Calculated values of the transverse speed of sound, Young's modulus and Poisson's ratio for 10 crystals of space group Cm that contain oxygen are collected in the table. The calculations used SevenNet-0 in SevenNet.

| crystal | transverse speed of sound (km/s) | Young's modulus (GPa) | Poisson's ratio |
|---|---|---|---|
| Hf3VO8 | 2.5 | 122 | 0.363 |
| Lu2HfSiO7 | 2.5 | 122 | 0.330 |
| CaMg2CdO4 | 2.7 | 72 | 0.361 |
| V3MoO8 | 2.8 | 86 | 0.377 |
| Sc2Al3InCu3O12 | 2.8 | 101 | 0.396 |
| Ba3Al2SnO8 | 2.8 | 114 | 0.209 |
| YSc3ZrHfO10 | 3.4 | 147 | 0.336 |
| ScAlGaInO6 | 3.5 | 154 | 0.315 |
| Ti3VO8 | 3.7 | 136 | 0.362 |
| Al3InO6 | 3.9 | 176 | 0.310 |

A higher Young's modulus mostly goes with a higher transverse speed of sound in this table. Against this tendency, Hf3VO8 has a higher Young's modulus than V3MoO8 (122 GPa against 86 GPa) and still a lower transverse speed of sound (2.5 km/s against 2.8 km/s). A mean Young's modulus of 144 GPa is found for the 3 crystals that contain indium, and one of 114 GPa for the others. Looking at the Young's modulus column, the highest value belongs to Al3InO6 (176 GPa) and the lowest to CaMg2CdO4 (72 GPa).